For 9 crystals of three elements I calculated Fermi velocity and density of states near the Fermi level with LAK. The runs were done in VASP 6.6.1, and the results are in the table. The structures had been relaxed with PBEsol beforehand.

```
crystal  structure  mean Fermi velocity (×10⁵ m/s)  DOS within 0.2 eV of the Fermi level (states/eV per atom)
MnRh2Ge    Heusler                            6.52                                                        0.3
Ti2CuRu       P4mm                            2.88                                                        0.8
AlCoRh        P3m1                            4.33                                                        0.5
GeSiC2        Pmm2                            7.90                                                        0.2
LiCdO2        R-3m                            1.95                                                        1.1
AlFe2Co     P4/mmm                            2.94                                                        0.8
HgSnS2      P4/mmm                            8.95                                                        0.2
NiGeS2       P-3m1                            4.29                                                        0.6
CuAgPt        P3m1                            9.33                                                        0.3
```

The Fermi velocity of CuAgPt is the highest in the set (9.33 ×10⁵ m/s), and that of LiCdO2 is the lowest (1.95 ×10⁵ m/s). There is an inverse tendency between Fermi velocity and density of states near the Fermi level. Where the Fermi velocity is higher, the density of states near the Fermi level is mostly lower. CuAgPt goes against this: its Fermi velocity is higher than that of GeSiC2 (9.33 ×10⁵ m/s against 7.90 ×10⁵ m/s), yet its density of states near the Fermi level is higher (0.3 states/eV per atom against 0.2 states/eV per atom).